# Data set of maximum atomic spin moments for crystals that contain antimony

For 16 crystals that contain antimony, the table reports the maximum atomic spin moments. These are calculated values: VASP was used with r2SCAN+rVV10 throughout. The geometries were not relaxed with the method used for the values here, but with PBEsol. The mean atomic mass in the table is not a result of the calculations. It follows directly from the chemical formula.

<table>
<tr><th>crystal</th><th>structure</th><th>max. spin moment of an atom (μB)</th><th>mean atomic mass (u)</th></tr>
<tr><td>CoNiSb2O6</td><td>P4mm</td><td>1.23</td><td>45.71</td></tr>
<tr><td>Sr2VSbO6</td><td>P4/mmm</td><td>1.58</td><td>44.39</td></tr>
<tr><td>CsVSb</td><td>P4/nmm</td><td>1.69</td><td>101.87</td></tr>
<tr><td>La2CoCuSb4</td><td>P-4m2</td><td>1.71</td><td>110.92</td></tr>
<tr><td>PrSbTe</td><td>P4/nmm</td><td>1.88</td><td>130.09</td></tr>
<tr><td>Fe4SbAs</td><td>P4mm</td><td>2.78</td><td>70.01</td></tr>
<tr><td>CsFeSb</td><td>P4/nmm</td><td>2.85</td><td>103.50</td></tr>
<tr><td>CrSb2</td><td>Pnn2</td><td>2.97</td><td>98.51</td></tr>
<tr><td>CrSb</td><td>NiAs type</td><td>3.21</td><td>86.88</td></tr>
<tr><td>MnCo2Sb</td><td>Heusler</td><td>3.61</td><td>73.64</td></tr>
<tr><td>MnNi2Sb</td><td>Heusler</td><td>3.84</td><td>73.52</td></tr>
<tr><td>FeSbO4</td><td>I-4m2</td><td>4.01</td><td>40.27</td></tr>
<tr><td>CsMnSb</td><td>P4/nmm</td><td>4.10</td><td>103.20</td></tr>
<tr><td>FeSbO3</td><td>R3c</td><td>4.12</td><td>45.12</td></tr>
<tr><td>MnPd2Sb</td><td>Heusler</td><td>4.18</td><td>97.38</td></tr>
<tr><td>EuAgSb</td><td>P6_3/mmc</td><td>6.54</td><td>127.20</td></tr>
</table>

Knowing the maximum atomic spin moment of a crystal in this set does not tell you much about its mean atomic mass. The maximum atomic spin moment hardly separates FeSbO3 (4.12 μB) from MnPd2Sb (4.18 μB), whereas the mean atomic mass does: 45.12 u for FeSbO3 and 97.38 u for MnPd2Sb.

Calculations of this kind do not show whether all of these crystals can be made, and some of them exist only on paper.